Results for point defects in crystals that contain nitrogen: distance to the site's neighbours, change in volume per atom and density of states near the Fermi level

This entry records the distance to the site's neighbours, change in volume per atom and density of states near the Fermi level of 16 point defects in crystals that contain nitrogen. The values came from PBEsol calculations run in Quantum ESPRESSO.

```json
[
  {"crystal": "Hf2CN", "crystal structure": "R-3m", "defect": "25% Ti", "mean distance to neighbours (Å)": 2.20, "change in volume (%)": -4.4, "DOS within 0.4 eV of the Fermi level (states/eV per atom)": 0.26},
  {"crystal": "HfTi3N4", "crystal structure": "R-3m", "defect": "W-doped, cell of 32 atoms", "mean distance to neighbours (Å)": 2.20, "change in volume (%)": -1.0, "DOS within 0.4 eV of the Fermi level (states/eV per atom)": 0.38},
  {"crystal": "TaWCN", "crystal structure": "Pmm2", "defect": "25% O, −2% biaxial strain in the (001) plane", "mean distance to neighbours (Å)": 2.20, "change in volume (%)": 0.1, "DOS within 0.4 eV of the Fermi level (states/eV per atom)": 0.12},
  {"crystal": "ZrTi3Nb2N6", "crystal structure": "P4/mmm", "defect": "4.17% C", "mean distance to neighbours (Å)": 2.12, "change in volume (%)": 0.2, "DOS within 0.4 eV of the Fermi level (states/eV per atom)": 0.41},
  {"crystal": "TiN", "crystal structure": "I4/mmm", "defect": "O-doped, −1% biaxial strain in the (001) plane, cell of 32 atoms", "mean distance to neighbours (Å)": 2.18, "change in volume (%)": 0.3, "DOS within 0.4 eV of the Fermi level (states/eV per atom)": 0.38},
  {"crystal": "MoN", "crystal structure": "P6_3mc", "defect": "12.5% O", "mean distance to neighbours (Å)": 2.21, "change in volume (%)": 0.4, "DOS within 0.4 eV of the Fermi level (states/eV per atom)": 0.38},
  {"crystal": "WN", "crystal structure": "WC type", "defect": "Ru-doped, cell of 36 atoms", "mean distance to neighbours (Å)": 2.34, "change in volume (%)": 0.4, "DOS within 0.4 eV of the Fermi level (states/eV per atom)": 0.45},
  {"crystal": "Hf3TiC2N2", "crystal structure": "R3m", "defect": "16.7% Zr", "mean distance to neighbours (Å)": 2.28, "change in volume (%)": 0.5, "DOS within 0.4 eV of the Fermi level (states/eV per atom)": 0.26},
  {"crystal": "TaNb4N5", "crystal structure": "Amm2", "defect": "20% C", "mean distance to neighbours (Å)": 2.22, "change in volume (%)": 1.0, "DOS within 0.4 eV of the Fermi level (states/eV per atom)": 0.33},
  {"crystal": "Nb2PN", "crystal structure": "P6_3/mmc", "defect": "12.5% Se", "mean distance to neighbours (Å)": 2.67, "change in volume (%)": 1.1, "DOS within 0.4 eV of the Fermi level (states/eV per atom)": 0.53},
  {"crystal": "Ta2NbN3", "crystal structure": "P-6", "defect": "25% Zr", "mean distance to neighbours (Å)": 2.11, "change in volume (%)": 1.6, "DOS within 0.4 eV of the Fermi level (states/eV per atom)": 0.13},
  {"crystal": "TaNbN2", "crystal structure": "P-6m2", "defect": "P-doped, cell of 36 atoms", "mean distance to neighbours (Å)": 2.33, "change in volume (%)": 2.9, "DOS within 0.4 eV of the Fermi level (states/eV per atom)": 0.22},
  {"crystal": "Ti4CN3", "crystal structure": "Pm-3m", "defect": "S-doped, cell of 32 atoms", "mean distance to neighbours (Å)": 2.29, "change in volume (%)": 3.3, "DOS within 0.4 eV of the Fermi level (states/eV per atom)": 0.40},
  {"crystal": "WMoN2", "crystal structure": "P-6m2", "defect": "16.7% Sn", "mean distance to neighbours (Å)": 2.67, "change in volume (%)": 4.8, "DOS within 0.4 eV of the Fermi level (states/eV per atom)": 0.46},
  {"crystal": "Ga6AsN5", "crystal structure": "P3m1", "defect": "16.7% Sn", "mean distance to neighbours (Å)": 2.34, "change in volume (%)": 7.5, "DOS within 0.4 eV of the Fermi level (states/eV per atom)": 0.20},
  {"crystal": "NbN", "crystal structure": "WC type", "defect": "25% S", "mean distance to neighbours (Å)": 2.35, "change in volume (%)": 11.0, "DOS within 0.4 eV of the Fermi level (states/eV per atom)": 0.26}
]
```

Crystals with a larger distance to the site's neighbours mostly had a larger change in volume per atom as well. Against this tendency, the change in volume per atom of MoN with 12.5% O (0.4 %) was smaller than that of Ta2NbN3 with 25% Zr (1.6 %), even though MoN with 12.5% O had the larger distance to the site's neighbours (2.21 Å against 2.11 Å).

At the top of the range for change in volume per atom stood NbN with 25% S with 11.0 %, and at the bottom stood Hf2CN with 25% Ti with -4.4 %. The distance to the site's neighbours of Ru-doped WN (2.34 Å) was close to that of NbN with 25% S (2.35 Å). Their change in volume per atom still differed clearly, at 0.4 % against 11.0 %.